### Formation energy and band gap: results for crystals that contain lithium

Below are 12 crystals that contain lithium with their formation energy and band gap. We computed them with PBE, using CP2K. Unlike the other columns, the mean atomic mass follows directly from the formula.

| crystal | structure | mean atomic mass (u) | formation energy (eV/atom) | band gap (eV) |
|---|---|---|---|---|
| Li3Cd3Ag6Sn4 | Cm | 93 | -0.1210 | 0.0 |
| LiNbBr3 | P6_3/mmc | 68 | -0.8748 | 0.0 |
| Li2Pd4BiAsO8 | P4mm | 53 | -0.9908 | 0.5 |
| K5LiSe3 | P-62m | 49 | -0.9990 | 1.4 |
| LiCoAs | P4/nmm | 47 | -0.4260 | 0.0 |
| Li2TaVS6 | R3 | 44 | -0.8971 | 0.5 |
| LiNbCl3 | P6_3/mmc | 41 | -1.1398 | 0.0 |
| Li5Sn2 | R-3m | 39 | -0.3764 | 0.0 |
| LiCdPO4 | I-4 | 31 | -2.0595 | 3.1 |
| LiGaO2 | Pna2_1 | 27 | -2.0089 | 3.2 |
| Li3SbO4 | Pmn2_1 | 26 | -1.6965 | 2.9 |
| Li3Zn | I4/mmm | 22 | -0.1091 | 0.0 |

Li3Zn has the highest formation energy, at -0.1091 eV/atom. LiCdPO4 has the lowest formation energy, at -2.0595 eV/atom. Where the band gap is larger, the formation energy is usually lower. The trend fails for Li2TaVS6 and LiNbCl3. Li2TaVS6 has the larger band gap of the two, 0.5 eV against 0.0 eV. Still, its formation energy is higher, at -0.8971 eV/atom against -1.1398 eV/atom.

PBE usually gives band gaps smaller than those measured. Whether every crystal here can be made is not clear from these calculations. Some are hypothetical.